Calculations with r2SCAN+SOC in the unnamed code gave the mean nearest-neighbour distance, lattice parameter c, lattice parameter b and density of states near the Fermi level of 10 crystals of space group Cmmm that contain carbon. The table shows the results.

| crystal | mean nearest-neighbour distance (Å) | c (Å) | b (Å) | DOS within 0.2 eV of the Fermi level (states/eV per atom) |
|---|---|---|---|---|
| Zr3NbC4 | 2.30 | 3.29 | 9.2898 | 0.215 |
| Zr3TaC4 | 2.29 | 3.28 | 9.2771 | 0.195 |
| Zr4CN3 | 2.30 | 3.27 | 9.2356 | 0.290 |
| Zr3VC4 | 2.25 | 3.25 | 9.1320 | 0.330 |
| Hf4CN3 | 2.26 | 3.22 | 9.1017 | 0.259 |
| W4C3 | 2.15 | 3.00 | 8.6454 | 0.335 |
| Ti4C3 | 2.12 | 3.06 | 8.6002 | 0.444 |
| Mo4C3 | 2.15 | 3.02 | 8.5612 | 0.406 |
| Ti4CN3 | 2.12 | 3.00 | 8.5203 | 0.362 |
| V4C3 | 2.02 | 2.91 | 8.2389 | 0.575 |

The lattice parameter c is largest for Zr3NbC4, at 3.29 Å. It is smallest for V4C3, at 2.91 Å. The lattice parameter c and the lattice parameter b tend to rise together. A larger lattice parameter c usually goes with a larger lattice parameter b. Mo4C3 and W4C3 go against this trend. Mo4C3 has the larger lattice parameter c of the two, 3.02 Å against 3.00 Å. Yet its lattice parameter b is smaller: 8.5612 Å against 8.6454 Å. The mean lattice parameter c is 3.27 Å for the 4 crystals that contain zirconium. It is 3.04 Å for the remaining ones. The series Zr3VC4 3.25 Å, Zr3NbC4 3.29 Å, Zr3TaC4 3.28 Å changes one element down a group. Its lattice parameter c follows no single direction.